We calculate the shear modulus, transverse speed of sound and maximum zone-centre phonon frequency without LO shift of 9 crystals that contain germanium with PET-OMat-S+D3(BJ), using UPET 0.3.1, and collect the results in the table below.

\begin{tabular}{lrrr}
\hline
crystal & shear modulus (GPa) & transverse speed of sound (km/s) & max. phonon at Γ, no LO shift (cm⁻¹) \\
\hline
MgGeN2 (R-3m) & 154.8 & 5.3 & 691.69 \\
Si3Ge3N8 (R3) & 120.9 & 5.1 & 901.72 \\
GeSnO4 (Cmmm) & 94.3 & 3.8 & 758.56 \\
Ru4SiGe3 (R3) & 84.0 & 2.9 & 408.57 \\
HfPtGe (half-Heusler) & 59.7 & 2.1 & 180.25 \\
Ge3Sn3N8 (R3) & 52.7 & 2.9 & 789.59 \\
Si6GeSn5 (P3m1) & 34.4 & 2.8 & 431.76 \\
Si3Ge4Pb (Amm2) & 33.5 & 2.6 & 382.47 \\
In2GeTe (I-42d) & 18.4 & 1.8 & 236.48 \\
\hline
\end{tabular}

Sorting by maximum zone-centre phonon frequency without LO shift, we find that the transverse speed of sound mostly rises along with it. A case that does not fit is the comparison of Ge3Sn3N8 (maximum zone-centre phonon frequency without LO shift 789.59 cm⁻¹, transverse speed of sound 2.9 km/s) with MgGeN2 (maximum zone-centre phonon frequency without LO shift 691.69 cm⁻¹, transverse speed of sound 5.3 km/s), where the higher maximum zone-centre phonon frequency without LO shift is accompanied by a lower transverse speed of sound. Averaging over the 3 crystals that contain nitrogen, we obtain a maximum zone-centre phonon frequency without LO shift of 794.33 cm⁻¹. The remaining crystals average 399.68 cm⁻¹. The largest value of the maximum zone-centre phonon frequency without LO shift belongs to Si3Ge3N8 (901.72 cm⁻¹) and the smallest to HfPtGe (180.25 cm⁻¹).